This section reports density of states near the Fermi level and volume per atom of 8 crystals of space group I4/mmm, computed with r2SCAN+rVV10 in the unnamed plane-wave code.

\begin{tabular}{lrr}
\hline
crystal & DOS within 0.2 eV of the Fermi level (states/eV per atom) & volume per atom (Å³) \\
\hline
ZrNi2Si2 & 0.55 & 13.5 \\
V7Ru & 1.07 & 13.1 \\
BaFe2As2 & 0.60 & 19.2 \\
ThRu2Ge2 & 0.44 & 18.1 \\
Hf2Cd & 0.64 & 21.3 \\
YNi2Si2 & 0.58 & 14.7 \\
Ni3Sn & 0.60 & 12.4 \\
Ti2Te2C & 0.73 & 22.6 \\
\hline
\end{tabular}

The volume per atom ranges from 12.4 Å³ for Ni3Sn to 22.6 Å³ for Ti2Te2C. No clear relation between the volume per atom and the density of states near the Fermi level is apparent in this table. Splitting the table by whether the crystals contain nickel gives mean volumes per atom of 13.5 Å³ for those 3 crystals and 18.9 Å³ for the others.